# Silver-doped crystals: change in volume per atom and distance to the site's neighbours

The following values of change in volume per atom and distance to the site's neighbours were obtained by calculation for 12 silver-doped crystals. All calculations used SevenNet-0 as implemented in SevenNet.

| crystal | crystal structure | defect | change in volume (%) | mean distance to neighbours (Å) |
|---|---|---|---|---|
| TiNbRu2 | Heusler | Ag-doped, cell of 32 atoms | 1.07 | 2.8392 |
| Zn2SiO4 | I-42d | Ag-doped, cell of 28 atoms | 2.51 | 2.1992 |
| CaHg | CsCl type | Ag-doped, cell of 32 atoms | -0.47 | 3.2739 |
| MnN2O6 | Pa-3 | Ag-doped, cell of 36 atoms | 1.37 | 2.4093 |
| TiNbInC | P-6m2 | Ag-doped, cell of 32 atoms | -0.28 | 3.1105 |
| MnPt5P | P4/mmm | Ag-doped, cell of 28 atoms | 0.67 | 2.6384 |
| ZnO | P4_2/mnm | Ag-doped, cell of 32 atoms | 1.87 | 2.2534 |
| MgCdSeS | P3m1 | Ag-doped, cell of 36 atoms | -0.06 | 2.6152 |
| RuB2 | Pmmn | Ag-doped, cell of 48 atoms | 1.19 | 2.3403 |
| LiNbO3 | R3c | Ag-doped, cell of 40 atoms | 2.54 | 2.4737 |
| HfSiO4 | F-43m | Ag-doped, cell of 24 atoms | 1.42 | 1.9888 |
| LiGa2Ru | Heusler | Ag-doped, cell of 32 atoms | 1.01 | 2.7012 |

As a tendency, the crystals whose distance to the site's neighbours is larger show a smaller change in volume per atom. An exception is found in Ag-doped TiNbRu2 and Ag-doped MgCdSeS: the distance to the site's neighbours of Ag-doped TiNbRu2 is larger (2.8392 Å against 2.6152 Å), but its change in volume per atom of 1.07 % is larger than the -0.06 % of Ag-doped MgCdSeS.

Likewise, Ag-doped LiNbO3 has the larger distance to the site's neighbours when compared with Ag-doped HfSiO4, with 2.4737 Å against 1.9888 Å. Its change in volume per atom is nevertheless larger: 2.54 % for Ag-doped LiNbO3 and 1.42 % for Ag-doped HfSiO4. The mean change in volume per atom is 1.94 % among the 5 crystals that contain oxygen and 0.45 % among the remainder. Among these crystals the change in volume per atom is largest for Ag-doped LiNbO3 (2.54 %) and smallest for Ag-doped CaHg (-0.47 %).